# Table of effective electron mass and minimum direct gap for crystals that contain copper

I calculated the effective electron mass and minimum direct gap of 7 crystals that contain copper with GLLB-SC, using GPAW 26.7.0, and put the results in the table below. I took the crystal structures from an earlier relaxation with HSE06 and did not relax them again.

```
crystal	electron mass (mₑ)	minimum direct gap (eV)
CuScO2 (R-3m)	0.742	4.89
AlCuTe2 (I-42d)	0.134	2.42
GaCd2CuS4 (I-42m)	0.167	2.03
GaCuO2 (R-3m)	0.441	2.96
ScCuS2 (R-3m)	0.734	3.68
GaCuTe2 (I-42d)	0.066	0.95
GaCuS2 (I-42d)	0.182	2.18
```

I get the largest effective electron mass for CuScO2, 0.742 mₑ, and the smallest effective electron mass for GaCuTe2, 0.066 mₑ. The minimum direct gap and the effective electron mass follow each other fairly well: a larger minimum direct gap mostly means a larger effective electron mass, with some exceptions. I'd point to AlCuTe2 and GaCd2CuS4 as one exception. The minimum direct gap is 2.42 eV for AlCuTe2 and 2.03 eV for GaCd2CuS4, while the effective electron mass is 0.134 mₑ for AlCuTe2 and 0.167 mₑ for GaCd2CuS4, so the effective electron mass of AlCuTe2 is smaller despite its larger minimum direct gap. The mean effective electron mass is 0.214 mₑ among the 4 crystals that contain gallium, against 0.537 mₑ among those that don't.